Maximum shift of a host atom, outward shift of the neighbours, defect formation energy and gap between filled and empty levels of point defects in crystals that contain silicon

We calculated the maximum shift of a host atom, outward shift of the neighbours, defect formation energy and gap between filled and empty levels of 6 point defects in crystals that contain silicon with r2SCAN, using GPAW. The results are shown in the table below.

| crystal | crystal structure | defect | max. shift of a host atom (Å) | mean outward shift of neighbours (Å) | defect formation energy (eV) | gap between filled and empty levels (eV) |
|---|---|---|---|---|---|---|
| SiC | P3m1 | Si vacancy (site 2 of 5), cell of 39 atoms | 0.3 | 0.26 | 7.16 | 0.534 |
| Si5Ge3 | Cmm2 | Si-on-Ge antisite (next to 1 Ge and 3 Si), cell of 32 atoms | 0.0 | -0.04 | -0.05 | 0.640 |
| SiGe | P-6m2 | Si vacancy, cell of 35 atoms | 0.2 | -0.17 | 3.04 | 0.000 |
| Si5Ge7 | R3 | Si vacancy (site 3 of 5), cell of 23 atoms | 0.3 | -0.25 | 3.22 | 0.000 |
| Si5Ge6Sn | Pm | Si-on-Ge antisite (site 6 of 6), cell of 24 atoms | 0.0 | -0.03 | 0.00 | 0.552 |
| Si4Ge3 | Cm | Si vacancy (site 2 of 8), cell of 27 atoms | 0.2 | -0.16 | 3.07 | 0.000 |

Comparing any two crystals in the table, the one with the larger outward shift of the neighbours will usually have the larger gap between filled and empty levels too. This is a general pattern rather than a rule without exceptions. The Si vacancy in SiC does not follow this pattern. Its outward shift of the neighbours of 0.26 Å is larger than the -0.04 Å of the Si-on-Ge antisite in Si5Ge3, yet its gap between filled and empty levels, 0.534 eV, is smaller than that of the Si-on-Ge antisite in Si5Ge3 (0.640 eV). For these defects, which are all neutral, the energies are based on exchanging atoms with the pure elements.